# Computed substitution energy, distance to the site's neighbours and change in volume per atom for a set of point defects in crystals that contain tin

The table lists the substitution energy, distance to the site's neighbours and change in volume per atom of 12 point defects in crystals that contain tin, calculated with LDA in CP2K 2026.2.

| crystal | crystal structure | defect | substitution energy (eV) | mean distance to neighbours (Å) | change in volume (%) |
|---|---|---|---|---|---|
| SiSn2C | P-4m2 | Ga-doped, cell of 32 atoms | -0.23 | 2.24 | -1.503 |
| CdSnSe2 | P4/mmm | In-doped, cell of 32 atoms | -0.14 | 2.94 | 0.636 |
| Si3Ge4Sn | Amm2 | Ga-doped, −2% biaxial strain in the (001) plane, cell of 32 atoms | -0.10 | 2.39 | -0.586 |
| In2SnBi2 | C2/m | Cd-doped, cell of 30 atoms | 0.14 | 2.95 | -0.369 |
| Si2Ge5Sn | P3m1 | P-doped, cell of 32 atoms | 0.27 | 2.40 | -0.271 |
| Si3Ge2Sn | P3m1 | Sb-doped, cell of 24 atoms | 0.48 | 2.58 | -0.102 |
| ZnSnP2 | I-42d | Br-doped, cell of 32 atoms | 0.84 | 2.74 | 2.298 |
| TiSn2S6 | C2/m | Bi-doped, cell of 27 atoms | 0.98 | 2.72 | 0.508 |
| SnSeS | I4_1md | Bi-doped, cell of 24 atoms | 0.99 | 2.78 | 1.527 |
| MgSnTeS | R3m | As-doped, cell of 52 atoms | 1.30 | 2.73 | -0.032 |
| Sn2TeS3 | R-3m | As-doped, cell of 24 atoms | 1.56 | 2.73 | 1.015 |
| Sn2SeO3 | R-3m | As-doped, cell of 24 atoms | 2.14 | 2.62 | 0.904 |

Crystals with a larger change in volume per atom tend to have a higher substitution energy as well. Against this tendency, the substitution energy of In-doped CdSnSe2 (-0.14 eV) is lower than that of P-doped Si2Ge5Sn (0.27 eV), even though the change in volume per atom of In-doped CdSnSe2 (0.636 %) is larger than that of P-doped Si2Ge5Sn (-0.271 %). The 4 crystals that contain silicon have a mean substitution energy of 0.10 eV, the remaining ones a mean of 0.98 eV.

Defects are modelled as neutral. The atoms added or removed are exchanged with the pure elements in the energies given.